Computed ionisation energy and band gap of single layers

The table lists the ionisation energy and band gap of 7 single layers, all calculated with PBEsol in GPAW. Geometries were taken from a prior relaxation with LDA.

| crystal | ionisation energy (eV) | band gap (eV) |
|---|---|---|
| GeTe | 4.052 | 0.649 |
| TaVPbS6 | 6.095 | 0.487 |
| PbTe | 4.368 | 1.136 |
| SnTe | 3.896 | 0.514 |
| As2Se3 | 4.922 | 0.770 |
| Bi2Se3 | 5.373 | 1.148 |
| Sb2Se3 | 4.971 | 0.782 |

Bi2Se3 shows the largest band gap in the table (1.148 eV), TaVPbS6 the smallest (0.487 eV). The band gap and the ionisation energy show no evident connection here. PbTe and Bi2Se3 have almost the same band gap (1.136 eV and 1.148 eV) but a clearly different ionisation energy (4.368 eV and 5.373 eV).